Density of states near the Fermi level, mean nearest-neighbour distance, density and formation energy across crystals of space group Immm

The table lists density of states near the Fermi level, mean nearest-neighbour distance, density and formation energy for 11 crystals of space group Immm. All values were calculated with PBEsol in VASP 6.6.1.

| crystal | DOS within 0.2 eV of the Fermi level (states/eV per atom) | mean nearest-neighbour distance (Å) | density (g/cm³) | formation energy (eV/atom) |
|---|---|---|---|---|
| Mn3C4 | 0.68 | 1.7310 | 6.67 | 0.56 |
| Ga3RuC4 | 0.18 | 1.8118 | 6.56 | 0.76 |
| WB4 | 0.08 | 1.8727 | 8.90 | −0.16 |
| V3B4 | 0.40 | 1.9459 | 5.57 | −0.88 |
| Mn2CoO3 | 0.55 | 2.1190 | 6.19 | −1.06 |
| ZrCo2Si6 | 0.23 | 2.3683 | 4.96 | −0.52 |
| Co4Rh | 1.30 | 2.4175 | 10.08 | 0.06 |
| Ag3SCl2 | 0.38 | 2.6002 | 6.16 | −0.25 |
| NiCuAu2Sn2 | 0.43 | 2.6603 | 12.07 | −0.15 |
| Sr3Al2Si2 | 0.31 | 2.8574 | 3.26 | −0.42 |
| HgPb2Se3 | 0.18 | 2.9115 | 8.88 | −0.37 |

No clear link between density and density of states near the Fermi level appears here. Averaged over the 3 crystals that contain cobalt, the density of states near the Fermi level is 0.69 states/eV per atom. Over all other crystals it is 0.33 states/eV per atom. Compare Mn3C4 (density 6.67 g/cm³, density of states near the Fermi level 0.68 states/eV per atom) with Ga3RuC4 (density 6.56 g/cm³, density of states near the Fermi level 0.18 states/eV per atom). The density is nearly equal, the density of states near the Fermi level is not.